Using VASP with PBE, we calculated the electron affinity, minimum direct gap and ionisation energy of 11 films that contain sulfur. The table summarises these values. All structures had first been relaxed with PBEsol, and the calculations were then done on those structures.

```
crystal           crystal structure                     film  electron affinity (eV)  minimum direct gap (eV)  ionisation energy (eV)
GeS2(110)                     I-42d                    9.8 Å                    4.60                    2.025                    6.62
GaInS2(100)                  Pmn2_1                    9.4 Å                    4.40                    1.346                    5.72
Pb5TeSeS3(11-20)                R3m                    6.4 Å                    3.89                    0.796                    4.48
Sn5Se4S(11-20)                 R-3m                    8.4 Å                    3.79                    0.788                    4.49
MgZn2CdS4(11-20)               P3m1                    9.8 Å                    3.61                    2.366                    5.98
TlBiS2(11-20)                  R-3m                    8.2 Å                    3.22                    1.564                    4.67
Zn2SeS(11-20)                   R3m                    3.9 Å                    3.22                    2.663                    5.88
Na3LiS4(11-20)                P-6m2                   10.8 Å                    3.03                    1.218                    4.20
Ba3Sr2S5(110)                     –  11 Å, Sr at the surface                    2.44                    1.652                    4.09
BaS(110)                          –  11 Å, Ba at the surface                    2.08                    1.611                    3.69
Li3AuS2(010)                   Ibam                   16.9 Å                    1.99                    2.071                    4.06
```

Crystals with a higher ionisation energy mostly have a larger electron affinity as well, although this is a tendency rather than a strict rule. An exception appears with Zn2SeS(11-20) and Pb5TeSeS3(11-20). The electron affinity of Zn2SeS(11-20) is smaller (3.22 eV, against 3.89 eV for Pb5TeSeS3(11-20)), even though Zn2SeS(11-20) has the higher ionisation energy (5.88 eV, against 4.48 eV). The electron affinity ranges from 1.99 eV for Li3AuS2(010) up to 4.60 eV for GeS2(110).